**Calculated formation energy, density and effective electron mass of crystals of space group I-42m**

Using SCAN as implemented in VASP, the formation energy, density and effective electron mass were calculated for 7 crystals of space group I-42m. The results are shown below.

| crystal | formation energy (eV/atom) | density (g/cm³) | electron mass (mₑ) |
|---|---|---|---|
| SrAl2SnO6 | -2.7725 | 5.769 | 0.37 |
| SrZrAl2O6 | -3.4016 | 5.407 | 1.21 |
| BaNa2SiS4 | -1.5519 | 2.894 | 0.48 |
| ZnBeSn2As4 | -0.2065 | 5.371 | 0.12 |
| Al4Sb3As | -0.2912 | 4.122 | 0.22 |
| SrTiAl2O6 | -3.1684 | 4.814 | 1.40 |
| BaNa2SiSe4 | -1.3532 | 3.926 | 0.44 |

On the whole, the effective electron mass decreases as the formation energy increases. A case that runs against it is BaNa2SiS4, whose formation energy of -1.5519 eV/atom exceeds the -2.7725 eV/atom of SrAl2SnO6, while its effective electron mass of 0.48 mₑ is larger than the value for SrAl2SnO6, 0.37 mₑ. If we separate the 3 crystals that contain oxygen from the rest, the mean formation energy is -3.1142 eV/atom for the first group and -0.8507 eV/atom for the second.